## Point defects in crystals that contain cobalt: distance to the site's neighbours, density of states near the Fermi level and substitution energy

This entry holds the distance to the site's neighbours, density of states near the Fermi level and substitution energy of 7 point defects in crystals that contain cobalt, as calculated with PBEsol in VASP.

| crystal | crystal structure | defect | mean distance to neighbours (Å) | DOS within 0.4 eV of the Fermi level (states/eV per atom) | substitution energy (eV) |
|---|---|---|---|---|---|
| GaCo3 | P6_3/mmc | Li-doped, cell of 24 atoms | 2.4719 | 1.3 | 1.36 |
| HfCo2 | cubic Laves | Pt-doped, cell of 24 atoms | 2.4857 | 1.3 | -0.81 |
| NbCoSb | half-Heusler | Ga-doped, cell of 24 atoms | 2.5103 | 1.1 | -1.16 |
| ZrCo2Si2 | I4/mmm | Sb-doped, cell of 25 atoms | 2.4196 | 0.6 | 2.20 |
| NbCo2 | cubic Laves | Pt-doped, cell of 24 atoms | 2.4423 | 1.5 | -0.29 |
| CoNiSi4 | P4/mmm | Cu-doped, cell of 24 atoms | 2.3733 | 0.2 | 1.67 |
| ZrCoNiSi2 | I-4m2 | Sc-doped, cell of 25 atoms | 2.9590 | 0.7 | 0.18 |

Of all entries, Sc-doped ZrCoNiSi2 shows the largest distance to the site's neighbours (2.9590 Å) and Cu-doped CoNiSi4 the smallest (2.3733 Å). There is a tendency for the substitution energy to go down as the distance to the site's neighbours goes up, with some exceptions.

The tendency does not hold for Sc-doped ZrCoNiSi2 and Pt-doped HfCo2. Although Sc-doped ZrCoNiSi2 has the larger distance to the site's neighbours, 2.9590 Å compared with 2.4857 Å, its substitution energy of 0.18 eV is higher than the -0.81 eV of Pt-doped HfCo2. A pair close in distance to the site's neighbours but not in substitution energy is Sb-doped ZrCo2Si2 and Pt-doped NbCo2: distance to the site's neighbours 2.4196 Å and 2.4423 Å, substitution energy 2.20 eV and -0.29 eV.

The energies listed are for neutral defects, where atoms are exchanged with the pure elements.